### Calculated density of states near the Fermi level, net spin moment per atom and degree of spin polarisation near the Fermi level of crystals of space group C2/m

Using the unnamed code at the r2SCAN level, the density of states near the Fermi level, net spin moment per atom and degree of spin polarisation near the Fermi level were computed for 17 crystals of space group C2/m, and the table below reports them. Structural relaxation was carried out earlier with PBE, and the relaxed structures served as input for these calculations. No calculation is needed for the mean atomic mass, since it follows from the formula alone.

```
crystal,DOS within 0.2 eV of the Fermi level (states/eV per atom),net moment per atom (μB),mean atomic mass (u),degree of spin polarisation (%)
Cd3CuO4,0.07,0.13,58,92.8
Nb4VN5,0.46,0.16,49,20.7
Nb4CrN5,0.42,0.25,49,4.7
Ni2AgAu,0.94,0.31,106,65.6
Nb3Cr2N5,0.38,0.55,45,13.7
Ni3Pt,1.13,0.71,93,74.7
FeNiPd2O4,0.47,0.73,49,47.0
FeNi6Os,1.09,0.93,75,29.6
CoNi2Pt,1.01,0.96,93,70.3
CoNi2Ru,1.10,1.05,69,39.4
Cr2FeAuO4,0.13,1.13,53,47.4
CoPd,0.87,1.18,83,72.0
Fe3Ni4,0.79,1.64,57,62.9
Fe2NiPt,0.80,1.75,91,61.3
FeNi,0.78,1.77,57,65.0
FeCo,0.50,2.34,57,48.7
MnFe6,0.72,2.75,56,58.3
```

Of the crystals in the table, Ni3Pt has the highest density of states near the Fermi level, at 1.13 states/eV per atom, and Cd3CuO4 the lowest density of states near the Fermi level, at 0.07 states/eV per atom. Comparing the columns shows that a higher density of states near the Fermi level mostly accompanies a higher mean atomic mass, even if the pattern has exceptions. Not every pair fits the tendency. The mean atomic mass of Cd3CuO4 (58 u) is higher than that of FeNiPd2O4 (49 u), but the density of states near the Fermi level of Cd3CuO4, 0.07 states/eV per atom, is lower than the 0.47 states/eV per atom found for FeNiPd2O4. For the 3 entries that contain oxygen, the density of states near the Fermi level averages 0.22 states/eV per atom, compared with 0.79 states/eV per atom for all other entries. A similar mean atomic mass, 58 u for Cd3CuO4 and 57 u for FeNi, does not lead to a similar density of states near the Fermi level here: the values are 0.07 states/eV per atom and 0.78 states/eV per atom.